A computational survey of formation energy, mean nearest-neighbour distance and density of states near the Fermi level in crystals that contain cobalt

This table lists 12 crystals that contain cobalt together with their formation energy, mean nearest-neighbour distance and density of states near the Fermi level, each computed with r2SCAN as implemented in VASP 6.6.1.

| crystal | formation energy (eV/atom) | mean nearest-neighbour distance (Å) | DOS within 0.2 eV of the Fermi level (states/eV per atom) |
|---|---|---|---|
| Co2NiCuO4 (P2/m) | -1.0952 | 1.8453 | 0.308 |
| TiAlCoPt (Pmmm) | -0.6820 | 2.6117 | 0.724 |
| Ti2CoPtSi4 (Pm) | -0.4780 | 2.4181 | 0.536 |
| LaGa2Co (Cmcm) | -0.4774 | 2.6057 | 0.908 |
| CoNiIrSi6 (Imm2) | -0.4591 | 2.3189 | 0.235 |
| V2Co3PtSi2 (Pm) | -0.2407 | 2.3399 | 0.598 |
| CoNiGe2 (Pmn2_1) | -0.2041 | 2.3172 | 0.320 |
| Nb2CoNi2Si4 (P3m1) | -0.1980 | 2.3500 | 0.546 |
| AlInCo4B4 (Cmmm) | -0.1286 | 2.0010 | 0.535 |
| CoNi6Pd (P4/mmm) | 0.0106 | 2.4612 | 1.068 |
| In2Co3Bi2 (C2/m) | 0.1908 | 2.5433 | 0.444 |
| Ba3Co (Cmmm) | 0.3885 | 3.0042 | 0.936 |

On the whole, the data show a positive tendency, with a larger mean nearest-neighbour distance mostly found alongside a higher density of states near the Fermi level. Comparing V2Co3PtSi2 with In2Co3Bi2 illustrates a departure from the trend. With a density of states near the Fermi level of 0.598 states/eV per atom against 0.444 states/eV per atom, V2Co3PtSi2 might be expected to follow the pattern, yet its mean nearest-neighbour distance of 2.3399 Å is smaller than the 2.5433 Å found for In2Co3Bi2. Of the crystals considered, CoNi6Pd has the highest density of states near the Fermi level, at 1.068 states/eV per atom, whereas CoNiIrSi6 has the lowest, at 0.235 states/eV per atom.